For 7 point defects in crystals that contain arsenic, the distance to the site's neighbours and substitution energy were calculated with PET-OMAD-S+D3(BJ) using UPET, and the results are given below.

```
crystal    crystal structure                      defect  mean distance to neighbours (Å)  substitution energy (eV)
In2AsP                 P-4m2  Se-doped, cell of 24 atoms                            2.695                      -0.3
MgSiAs2                I-42d  Te-doped, cell of 32 atoms                            2.690                       0.3
GaIn2As3               I-4m2  Se-doped, cell of 30 atoms                            2.630                      -0.4
AlAs                wurtzite  Se-doped, cell of 36 atoms                            2.518                      -0.6
AlInAsP                 P3m1  Ga-doped, cell of 36 atoms                            2.431                       0.2
Al3BAs4                 Amm2  Si-doped, cell of 32 atoms                            2.428                      -1.1
GaIn2AsP2               P3m1  Zn-doped, cell of 24 atoms                            2.407                       0.7
```

The largest distance to the site's neighbours in the table is found for Se-doped In2AsP (2.695 Å), the smallest for Zn-doped GaIn2AsP2 (2.407 Å). From these values, no systematic dependence of the substitution energy on the distance to the site's neighbours can be identified. Although the distance to the site's neighbours is almost equal for Ga-doped AlInAsP and Si-doped Al3BAs4, at 2.431 Å and 2.428 Å, the substitution energy differs markedly: 0.2 eV for Ga-doped AlInAsP against -1.1 eV for Si-doped Al3BAs4. Neutral defects are considered, with energies referenced to the pure elements for the atoms exchanged.